Calculations with PBE in CP2K gave density of states near the Fermi level and outward shift of the neighbours for 6 point defects in crystals that contain phosphorus. The results are listed below.

| crystal | crystal structure | defect | DOS within 0.4 eV of the Fermi level (states/eV per atom) | mean outward shift of neighbours (Å) |
|---|---|---|---|---|
| YPbPSe | P4/mmm | P-on-Se antisite, cell of 32 atoms | 0.15 | -0.11 |
| RbTiPBr2 | P-6m2 | Br-on-P antisite, cell of 35 atoms | 0.29 | 0.25 |
| Cr2WP3 | P-6m2 | W-on-Cr antisite, cell of 24 atoms | 0.56 | 0.06 |
| Sn4As3P | Pm-3m | As-on-Sn antisite (next to 6 As), cell of 32 atoms | 0.37 | -0.08 |
| GaAlP2 | P4/mmm | Al-on-P antisite (next to 4 Al and 2 Ga), cell of 32 atoms | 0.36 | 0.18 |
| Rh2P | antifluorite | Rh vacancy, cell of 23 atoms | 0.38 | 0.03 |

Sorting by outward shift of the neighbours gives no clear order in the density of states near the Fermi level. The Br-on-P antisite in RbTiPBr2 has the largest outward shift of the neighbours in the table, 0.25 Å. The smallest outward shift of the neighbours belongs to the P-on-Se antisite in YPbPSe, with -0.11 Å.